### Computed shear modulus, longitudinal speed of sound and elastic constant C11 for a set of crystals that contain arsenic

Using UPET 0.3.1 with PET-MAD-S 1.6, we calculated the shear modulus, longitudinal speed of sound and elastic constant C11 of 19 crystals that contain arsenic. The table summarizes the values.

<table>
<tr><th>crystal</th><th>shear modulus (GPa)</th><th>longitudinal speed of sound (km/s)</th><th>C11 (GPa)</th></tr>
<tr><td>NaAsTeSe (R3m)</td><td>13</td><td>3.353</td><td>62</td></tr>
<tr><td>In3SbAs2 (I-4m2)</td><td>23</td><td>3.831</td><td>87</td></tr>
<tr><td>In5Sb2As2P (R3m)</td><td>23</td><td>3.878</td><td>86</td></tr>
<tr><td>In5As4P (I-4m2)</td><td>25</td><td>4.090</td><td>96</td></tr>
<tr><td>LuCdCuAs2 (P3m1)</td><td>25</td><td>3.589</td><td>124</td></tr>
<tr><td>GaInSbAs (R3m)</td><td>28</td><td>4.007</td><td>94</td></tr>
<tr><td>LuCuHgAs2 (P3m1)</td><td>28</td><td>3.404</td><td>115</td></tr>
<tr><td>CuGeAsSe (R3m)</td><td>31</td><td>4.414</td><td>110</td></tr>
<tr><td>AlInAs2 (P3m1)</td><td>32</td><td>4.697</td><td>107</td></tr>
<tr><td>Ca3AsF3 (Pm-3m)</td><td>33</td><td>5.739</td><td>103</td></tr>
<tr><td>Ga2InAs3 (P3m1)</td><td>34</td><td>4.410</td><td>108</td></tr>
<tr><td>Al2Ga2SbAs3 (P3m1)</td><td>37</td><td>4.936</td><td>115</td></tr>
<tr><td>ZnCdSi2As4 (I-4)</td><td>39</td><td>4.923</td><td>103</td></tr>
<tr><td>Ga4SbAs2P (R3m)</td><td>40</td><td>4.741</td><td>119</td></tr>
<tr><td>GaAl3As4 (P-43m)</td><td>40</td><td>5.422</td><td>103</td></tr>
<tr><td>GaAs (wurtzite)</td><td>40</td><td>4.723</td><td>123</td></tr>
<tr><td>AlGa4As5 (R3m)</td><td>40</td><td>4.886</td><td>126</td></tr>
<tr><td>Ga3As2N (P3m1)</td><td>41</td><td>5.040</td><td>132</td></tr>
<tr><td>Al3Ga3AsP5 (P3m1)</td><td>47</td><td>6.392</td><td>147</td></tr>
</table>

In most cases, a higher elastic constant C11 goes together with a higher shear modulus. Compare LuCdCuAs2 and GaAl3As4: the elastic constant C11 is higher for LuCdCuAs2 (124 GPa as opposed to 103 GPa), yet the shear modulus of LuCdCuAs2 is lower, at 25 GPa against 40 GPa. Although LuCdCuAs2 and AlGa4As5 share almost the same elastic constant C11 (124 GPa against 126 GPa), the shear modulus of LuCdCuAs2 is 25 GPa and that of AlGa4As5 is 40 GPa. Of the crystals in the table, Al3Ga3AsP5 has the highest elastic constant C11, at 147 GPa, and NaAsTeSe has the lowest, at 62 GPa.